**Films with (010) faces that contain gold, calculated mean nearest-neighbour distance and surface energy**

The table below lists the mean nearest-neighbour distance and surface energy of 10 films with (010) faces that contain gold, calculated with PET-OMAD-S in UPET 0.3.1.

```json
[
  {"crystal": "AgAu2Sn(010)", "crystal structure": "Cmcm", "film": "10.2 Å", "mean nearest-neighbour distance (Å)": 2.87, "surface energy (J/m²)": 0.530},
  {"crystal": "AuSe(010)", "crystal structure": "C2/m", "film": "5.6 Å", "mean nearest-neighbour distance (Å)": 2.46, "surface energy (J/m²)": 0.800},
  {"crystal": "AgAu2Pt3(010)", "crystal structure": "Amm2", "film": "4.2 Å", "mean nearest-neighbour distance (Å)": 2.64, "surface energy (J/m²)": 1.749},
  {"crystal": "AlAu(010)", "crystal structure": "P2_1/m", "film": "5.2 Å", "mean nearest-neighbour distance (Å)": 2.53, "surface energy (J/m²)": 1.211},
  {"crystal": "AgAu3Pd2(010)", "crystal structure": "C2/m", "film": "12.8 Å", "mean nearest-neighbour distance (Å)": 2.77, "surface energy (J/m²)": 1.536},
  {"crystal": "Cu2AuSn(010)", "crystal structure": "Cmcm", "film": "9.6 Å", "mean nearest-neighbour distance (Å)": 2.62, "surface energy (J/m²)": 0.802},
  {"crystal": "Li3AuS2(010)", "crystal structure": "Ibam", "film": "5.6 Å", "mean nearest-neighbour distance (Å)": 2.37, "surface energy (J/m²)": 0.610},
  {"crystal": "AuSn4(010)", "crystal structure": "Ccce", "film": "17.6 Å", "mean nearest-neighbour distance (Å)": 2.84, "surface energy (J/m²)": 0.412},
  {"crystal": "In2AuSb3(010)", "crystal structure": "Imm2", "film": "14.0 Å", "mean nearest-neighbour distance (Å)": 2.73, "surface energy (J/m²)": 0.352},
  {"crystal": "AgAu2(010)", "crystal structure": "Immm", "film": "10.2 Å", "mean nearest-neighbour distance (Å)": 2.84, "surface energy (J/m²)": 1.179}
]
```

No clear trend linked the surface energy to the mean nearest-neighbour distance in this set of crystals. Of the crystals in the table, AgAu2Sn(010) had the largest mean nearest-neighbour distance (2.87 Å) and Li3AuS2(010) the smallest mean nearest-neighbour distance (2.37 Å).